For 16 point defects in crystals that contain silicon, we calculated the change in volume per atom and distance to the site's neighbours. The calculations used r2SCAN+rVV10 and were carried out in the unnamed code.

| crystal | crystal structure | defect | change in volume (%) | mean distance to neighbours (Å) |
|---|---|---|---|---|
| SiC | P3m1 | Ni-doped, cell of 70 atoms | 0.214 | 1.949 |
| BaSi2 | Pnma | Ni-doped, cell of 24 atoms | -1.388 | 2.378 |
| In2Si2O7 | C2/m | Hg-doped, cell of 33 atoms | 1.062 | 2.311 |
| Si3Ge3Sn2 | Cm | Sb-doped, cell of 32 atoms | 0.164 | 2.644 |
| In4SiGe3O14 | R-3m | Sn-doped, cell of 44 atoms | 2.120 | 2.038 |
| NiSi2 | fluorite | Mo-doped, cell of 48 atoms | 1.601 | 2.430 |
| Co3IrSi4 | R3 | 16.7% Ni | 0.488 | 2.565 |
| FeSi | CsCl type | Ge-doped, cell of 32 atoms | 0.995 | 2.387 |
| Ni3IrSi3Ge | Pm | 16.7% Sb | 4.884 | 2.623 |
| SiGe | Cm | 16.7% Bi | 6.673 | 2.676 |
| Si3N4 | P6_3/m | 8.33% Nb | 3.810 | 1.965 |
| CuSiO3 | Pmma | 25% Al | -1.278 | 1.750 |
| Ni2SiO4 | spinel | As-doped, cell of 56 atoms | 1.462 | 1.830 |
| Si3Ge11 | Cm | Sb-doped, cell of 28 atoms | 1.956 | 2.633 |
| ZnSiN2 | Pna2_1 | Sn-doped, cell of 32 atoms | 3.527 | 2.011 |
| Mg2Si | antifluorite | Cu-doped, cell of 48 atoms | -1.101 | 2.669 |

At the top of the change in volume per atom scale sits SiGe with 16.7% Bi, with 6.673 %. At the bottom sits Ni-doped BaSi2, with -1.388 %. For this set of crystals, the change in volume per atom does not track the distance to the site's neighbours.

The distance to the site's neighbours of SiGe with 16.7% Bi is 2.676 Å, and that of Cu-doped Mg2Si is 2.669 Å. These are nearly the same. The change in volume per atom, 6.673 % against -1.101 %, is clearly not. The mean change in volume per atom comes to 3.159 % for the 5 crystals that contain germanium. It comes to 0.854 % for all the others.